The density, density of states near the Fermi level and Fermi velocity in this table come from rVV10 calculations in Quantum ESPRESSO 7.5 and cover 10 crystals of two elements. Mean atomic masses are not from the calculations but from the formulas.

| crystal | structure | mean atomic mass (u) | density (g/cm³) | DOS within 0.2 eV of the Fermi level (states/eV per atom) | mean Fermi velocity (×10⁵ m/s) |
|---|---|---|---|---|---|
| InTe | rock salt | 121 | 6.4 | 0.52 | 8.99 |
| AlPt | CsCl type | 111 | 12.2 | 0.35 | 9.06 |
| TaC | rock salt | 96 | 14.1 | 0.32 | 9.51 |
| ScRu | CsCl type | 73 | 7.2 | 0.92 | 5.21 |
| ZnCu | CsCl type | 64 | 8.1 | 0.25 | 12.83 |
| AlRu | CsCl type | 64 | 7.7 | 0.84 | 5.30 |
| MoN | wurtzite | 55 | 7.5 | 0.70 | 3.16 |
| CsO2 | I4/mmm | 55 | 4.0 | 2.12 | 0.97 |
| NiSi2 | fluorite | 38 | 4.6 | 0.31 | 6.97 |
| CaSi2 | P6/mmm | 32 | 2.6 | 0.54 | 6.63 |

Of all entries, CsO2 has the highest density of states near the Fermi level, at 2.12 states/eV per atom, and ZnCu has the lowest, at 0.25 states/eV per atom. As a rule, the higher the Fermi velocity, the lower the density of states near the Fermi level, although the trend is not strict. One exception is AlPt: its Fermi velocity is higher than that of NiSi2 (9.06 ×10⁵ m/s against 6.97 ×10⁵ m/s), yet its density of states near the Fermi level is higher (0.35 states/eV per atom against 0.31 states/eV per atom).